Crystals of three elements, computed maximum atomic spin moment and formation energy

For 7 crystals of three elements, maximum atomic spin moment and formation energy were calculated with PBE+U, using VASP. The results are tabulated below.

| crystal | max. spin moment of an atom (μB) | formation energy (eV/atom) |
|---|---|---|
| Eu2Au5C4 (Fmmm) | 6.8 | 0.94 |
| CrHgO2 (Pnma) | 3.0 | -1.35 |
| Zn4Co6O13 (Fmm2) | 2.9 | -1.33 |
| ZnCo5O8 (F-43m) | 2.6 | -1.46 |
| Cr4Bi2O11 (C2/m) | 2.5 | -1.87 |
| Li5VF8 (Cmmm) | 1.9 | -3.17 |
| V2CuO5 (Cmcm) | 0.8 | -2.01 |

Eu2Au5C4 has the largest maximum atomic spin moment, 6.8 μB. V2CuO5 has the smallest, 0.8 μB. A larger maximum atomic spin moment generally goes with a higher formation energy, though not in every case. Compare CrHgO2 and Zn4Co6O13: maximum atomic spin moment is 3.0 μB and 2.9 μB, formation energy is -1.35 eV/atom and -1.33 eV/atom. So CrHgO2 has the larger maximum atomic spin moment but the lower formation energy.